Below are 15 point defects in crystals that contain copper with their maximum shift of a host atom and density of states near the Fermi level. All values were calculated in GPAW at the PBE level.

| crystal | crystal structure | defect | max. shift of a host atom (Å) | DOS within 0.4 eV of the Fermi level (states/eV per atom) |
|---|---|---|---|---|
| Cu | hcp | H interstitial, cell of 37 atoms | 0.040 | 0.3 |
| Cu3Au | Cu3Au type | Cu-on-Au antisite, cell of 32 atoms | 0.058 | 0.3 |
| Be4AlCu | Imm2 | Be-on-Al antisite, −4.5% biaxial strain in the (110) plane, cell of 36 atoms | 0.059 | 0.2 |
| Al5Cu4Ag | C2/m | Cu vacancy (11-fold site), cell of 29 atoms | 0.263 | 0.2 |
| BaGa4Cu3 | P4/mmm | Ba interstitial, cell of 33 atoms | 1.555 | 0.4 |
| MgCuAs | P4/nmm | As interstitial, cell of 25 atoms | 0.638 | 0.1 |
| MgZrCu2C2 | P4/mmm | Mg-on-Zr antisite, cell of 24 atoms | 0.064 | 0.4 |
| ZrCuSiAs | P4/nmm | Cu vacancy, cell of 31 atoms | 0.068 | 0.2 |
| Mn2CoCuSb2 | R3m | Mn vacancy (4-fold site), cell of 23 atoms | 0.108 | 0.4 |
| ZnCu3 | P-6m2 | Zn vacancy, cell of 35 atoms | 0.078 | 0.3 |
| TiCu | WC type | Ti-on-Cu antisite, cell of 36 atoms | 0.174 | 1.0 |
| MgCu2 | cubic Laves | Cu vacancy, cell of 23 atoms | 0.054 | 0.4 |
| TaCu | R-3m | H interstitial, cell of 33 atoms | 0.158 | 0.7 |
| Al2Cu | CdI2 type | Al vacancy, cell of 26 atoms | 0.058 | 0.3 |
| AlCu | R-3m | Cu-on-Al antisite, cell of 32 atoms | 0.053 | 0.3 |

Plotted against the maximum shift of a host atom, the density of states near the Fermi level would show no clear pattern for these entries.